Point defects in crystals that contain aluminium: gap between filled and empty levels and maximum atomic spin moment

For this part of the report we calculated the gap between filled and empty levels and maximum atomic spin moment of 9 point defects in crystals that contain aluminium using r2SCAN+rVV10 in VASP, and the results are collected in the table. The geometries were relaxed first, using PBEsol, and then kept fixed for these calculations.

```
crystal   crystal structure                                                                  defect  gap between filled and empty levels (eV)  max. spin moment of an atom (μB)
AlN                wurtzite    Ge-doped, −0.5% biaxial strain in the (0001) plane, cell of 36 atoms                                     0.000                             0.194
Al2AsP                  R3m  As vacancy, +1.2% biaxial strain in the (0001) plane, cell of 27 atoms                                     0.000                             0.135
Al3GaO6                  R3                                            Ga vacancy, cell of 39 atoms                                     0.000                             0.478
Al2CoO4              spinel                                            Co vacancy, cell of 27 atoms                                     0.000                             2.964
ScAl7N8                  Cm                                                                7.14% Hg                                     0.170                             0.209
Zn3Al2S6                 R3                                              Ga-doped, cell of 33 atoms                                     0.223                             0.293
Al2InP3                Imm2                     P vacancy (next to 3 Al and 1 In), cell of 29 atoms                                     0.271                             0.064
LiAlO2             P4_12_12                                            Al vacancy, cell of 31 atoms                                     0.638                             0.572
AlPO4                   I-4       Pb-doped, −1% biaxial strain in the (001) plane, cell of 48 atoms                                     0.680                             0.217
```

In this table we could not see any clear relation between the gap between filled and empty levels and the maximum atomic spin moment.